Table contents: densities of states near the Fermi level of 15 crystals of space group P3m1, from LAK calculations performed with VASP. Geometries were taken from a preceding PBEsol relaxation. The mean atomic mass column is obtained from composition alone, not from the calculations.

```
crystal,DOS within 0.2 eV of the Fermi level (states/eV per atom),mean atomic mass (u)
Al3CuPt,0.19,68
Al2B2SbN3,0.18,30
CaGaAgSb2,0.21,92
AlAuSe2,0.15,95
HfTaCN,0.17,96
Zn4As2S,0.05,63
LaTiO3,0.39,47
SiPbCO,0.36,66
Co2NiIr,0.66,92
SiPb3,0.28,162
FeCo2Ni,0.48,58
CuAgPdBi,0.36,122
NiAuPdGe,0.51,109
Al3CoCu,0.25,41
Ga2InSb2As,0.04,95
```

The highest density of states near the Fermi level is found for Co2NiIr, the lowest density of states near the Fermi level for Ga2InSb2As. No clear relation between density of states near the Fermi level and mean atomic mass is apparent in this set. The 3 crystals that contain nickel have a mean density of states near the Fermi level of 0.55 states/eV per atom, against 0.22 states/eV per atom for the remainder.